We calculate the density of states near the Fermi level, maximum zone-centre phonon frequency without LO shift and minimum optical phonon frequency of 14 crystals of space group P4/mmm with LDA, using SIESTA, and collect the results below.

| crystal | DOS within 0.2 eV of the Fermi level (states/eV per atom) | max. phonon at Γ, no LO shift (cm⁻¹) | min. optical phonon at Γ (cm⁻¹) |
|---|---|---|---|
| Ba2TaPO6 | 0.056 | 647.3 | -645 |
| InP2BrO4 | 0.098 | 594.4 | -382 |
| Ca2TaBiO6 | 0.105 | 830.9 | -269 |
| TaCuIr2 | 0.178 | 225.8 | 108 |
| Sr2TiNbO6 | 0.180 | 785.5 | -69 |
| Al4CoIr | 0.370 | 431.6 | 129 |
| NiPd2Sn | 0.444 | 233.1 | 117 |
| RhW | 0.462 | 190.2 | 140 |
| WGeO4 | 0.501 | 650.4 | 139 |
| NiCu2Ag | 0.517 | 267.8 | 135 |
| CuW | 0.734 | 255.7 | 158 |
| TiAlRh2 | 0.805 | 329.0 | 114 |
| TaCo2Ir | 0.812 | 250.8 | 130 |
| NiW | 0.868 | 229.8 | 168 |

The density of states near the Fermi level ranges from 0.056 states/eV per atom for Ba2TaPO6 up to 0.868 states/eV per atom for NiW. A higher density of states near the Fermi level usually goes with a higher minimum optical phonon frequency in this set. Compare TiAlRh2 and RhW. The density of states near the Fermi level of TiAlRh2 is higher, 0.805 states/eV per atom against 0.462 states/eV per atom, yet its minimum optical phonon frequency of 114 cm⁻¹ is lower than the 140 cm⁻¹ of RhW. TaCo2Ir also breaks the pattern. It has the higher density of states near the Fermi level (0.812 states/eV per atom against 0.501 states/eV per atom for WGeO4), yet its minimum optical phonon frequency is lower (130 cm⁻¹ against 139 cm⁻¹). For the 5 crystals that contain oxygen, the density of states near the Fermi level averages 0.188 states/eV per atom. The rest average 0.577 states/eV per atom. The table lists imaginary phonon frequencies as negative values. Any such value shows that the structure is unstable in the form given here.